We calculated the change in volume per atom, distance to the site's neighbours and density of states near the Fermi level of 17 point defects in crystals that contain calcium with r2SCAN, using the unnamed code, and collected the results in the table below.

\begin{tabular}{lrrrrr}
\hline
crystal & crystal structure & defect & change in volume (\%) & mean distance to neighbours (Å) & DOS within 0.4 eV of the Fermi level (states/eV per atom) \\
\hline
CaRuO3 & P6\_322 & In-doped, cell of 30 atoms & -1.8 & 2.238 & 0.540 \\
Ca3TiBi2C & P-6m2 & Ge-doped, cell of 28 atoms & -1.4 & 3.438 & 0.568 \\
Ca3InO & Pm-3m & Hf-doped, cell of 35 atoms & -1.2 & 2.109 & 0.451 \\
CaLiSn & P-6m2 & Ni-doped, cell of 36 atoms & -1.1 & 2.676 & 0.479 \\
Ca5Si3 & I4/mcm & Ni-doped, cell of 32 atoms & -0.5 & 3.224 & 0.414 \\
Ca3Ga8 & Immm & 6.25\% Zn & -0.2 & 2.446 & 0.315 \\
CaMgHf2P4 & P4/mmm & Au-doped, cell of 64 atoms & 0.0 & 2.545 & 0.206 \\
CaFe2As2 & I4/mmm & Ni-doped, cell of 25 atoms & 0.4 & 2.345 & 0.564 \\
CaAl2 & cubic Laves & Cd-doped, cell of 48 atoms & 0.5 & 2.868 & 0.473 \\
Ca3Au3Sb2P & P-6 & 16.7\% S & 0.7 & 3.089 & 0.139 \\
CaAl2Ni3 & P6/mmm & Ba-doped, cell of 36 atoms & 2.0 & 3.245 & 0.426 \\
CaSi2 & R-3m & 12.5\% Sb, −1.2\% biaxial strain in the (0001) plane & 2.0 & 2.583 & 0.302 \\
CaIrSi3 & I4mm & In-doped, cell of 25 atoms & 2.7 & 2.773 & 0.319 \\
Ca2CuO3 & Immm & In-doped, cell of 30 atoms & 3.4 & 2.047 & 0.160 \\
CaNi4O8 & R-3m & Ag-doped, cell of 26 atoms & 4.0 & 2.106 & 0.277 \\
CaCuO2 & P4/mmm & Cl-doped, cell of 32 atoms & 4.4 & 2.120 & 0.162 \\
SrCa2Cu3O6 & Cmmm & Cl-doped, cell of 24 atoms & 5.8 & 2.189 & 0.158 \\
\hline
\end{tabular}

The change in volume per atom is largest for Cl-doped SrCa2Cu3O6 (5.8 %) and smallest for In-doped CaRuO3 (−1.8 %). Crystals with a higher density of states near the Fermi level tend to have a smaller change in volume per atom.

Ag-doped CaNi4O8 and Ca3Au3Sb2P with 16.7% S run the other way. The density of states near the Fermi level of Ag-doped CaNi4O8, at 0.277 states/eV per atom, is higher than the 0.139 states/eV per atom of Ca3Au3Sb2P with 16.7% S, yet the change in volume per atom of Ag-doped CaNi4O8 is larger, at 4.0 % against 0.7 %. Ba-doped CaAl2Ni3 and Au-doped CaMgHf2P4 are another exception. Ba-doped CaAl2Ni3 has the higher density of states near the Fermi level (0.426 states/eV per atom against 0.206 states/eV per atom), yet its change in volume per atom is larger than that of Au-doped CaMgHf2P4: 2.0 % against 0.0 %. In the table, 3 crystals contain copper. Their mean change in volume per atom is 4.5 %, compared with 0.4 % for the rest.